## Formation energy and maximum atomic spin moment for crystals of four elements

Calculations with PBE+U in VASP 6.6.1 supplied the formation energy and maximum atomic spin moment shown here for 12 crystals of four elements. The mean atomic mass needs no calculation beyond the formula itself.

| crystal | structure | mean atomic mass (u) | formation energy (eV/atom) | max. spin moment of an atom (μB) |
|---|---|---|---|---|
| Co2AgBiO4 | P4/nmm | 62 | −1.091 | 2.6 |
| V3CoAg4O8 | C2/m | 48 | −1.591 | 2.7 |
| Li3FeCo2O6 | C2/m | 24 | −1.827 | 4.3 |
| Li3Fe2BiO6 | C2/m | 36 | −1.840 | 4.2 |
| NbV3Ag2O8 | Cc | 42 | −2.092 | 1.9 |
| MnCuAgF6 | P4_2nm | 38 | −2.098 | 4.4 |
| Sr2MnGe2O8 | P4bm | 39 | −2.418 | 2.9 |
| MgTi4Co3O12 | Im-3 | 29 | −2.702 | 2.7 |
| La3TiCr5O14 | P321 | 41 | −2.826 | 2.9 |
| Cs4MgNi3F12 | R-3m | 48 | −2.842 | 1.8 |
| KCrCoF6 | C2/c | 29 | −2.855 | 2.9 |
| LiTiMnF6 | P321 | 25 | −3.322 | 4.7 |

Sorting by maximum atomic spin moment shows a tendency: the larger the maximum atomic spin moment, the lower the mean atomic mass, with some departures. Consider MnCuAgF6 and MgTi4Co3O12. Although the maximum atomic spin moment of MnCuAgF6 is larger (4.4 μB against 2.7 μB), its mean atomic mass is higher: 38 u against 29 u. Values of maximum atomic spin moment range from 1.8 μB for Cs4MgNi3F12 up to 4.7 μB for LiTiMnF6. Averaged over the 3 crystals that contain lithium, the maximum atomic spin moment is 4.4 μB. For the rest, it is 2.8 μB.